**Calculated density, formation energy and mean nearest-neighbour distance of crystals that contain titanium**

Density, formation energy and mean nearest-neighbour distance, calculated with PBE in VASP, for 12 crystals that contain titanium. Values are below. Mean atomic mass was taken from the chemical formula. No calculation involved. A calculation like this does not prove a crystal can be made. Some entries here are paper crystals only.

| crystal | density (g/cm³) | mean atomic mass (u) | formation energy (eV/atom) | mean nearest-neighbour distance (Å) |
|---|---|---|---|---|
| ZrTi3Si8 (Amm2) | 4.24 | 38 | -0.5747 | 2.5167 |
| Ti2VSiC2 (P6_3mc) | 4.78 | 33 | -0.7787 | 2.1674 |
| Zr3TiSe2O6 (Pm) | 5.14 | 48 | -2.6872 | 2.1110 |
| Ti5CN4 (R-3m) | 5.26 | 31 | -1.5804 | 2.1257 |
| Sr2TiTaSe6 (P4/mmm) | 5.59 | 88 | -1.1620 | 2.7088 |
| TiTaV2Si8 (C222) | 5.63 | 46 | -0.4634 | 2.5063 |
| Ba3Ti2SnO9 (Cm) | 6.29 | 51 | -2.8177 | 2.1473 |
| TiCoCu2 (Pmmm) | 7.76 | 58 | -0.0217 | 2.4030 |
| HfTiNb2Ge8 (C222) | 8.21 | 83 | -0.3785 | 2.6638 |
| Zr2HfTiN4 (Imma) | 8.40 | 58 | -1.7255 | 2.2435 |
| HfTiW2O8 (Cmm2) | 8.57 | 60 | -2.4924 | 1.9897 |
| Ti2TaNbRu4 (Pmmm) | 10.53 | 97 | -0.5084 | 2.6839 |

Crystals with a higher formation energy mostly have a larger mean nearest-neighbour distance too. Not without exceptions. TiCoCu2 is an exception with respect to Sr2TiTaSe6. Its formation energy is higher (-0.0217 eV/atom against -1.1620 eV/atom), but its mean nearest-neighbour distance is smaller (2.4030 Å against 2.7088 Å). For mean nearest-neighbour distance, Sr2TiTaSe6 is at the top with 2.7088 Å and HfTiW2O8 at the bottom with 1.9897 Å.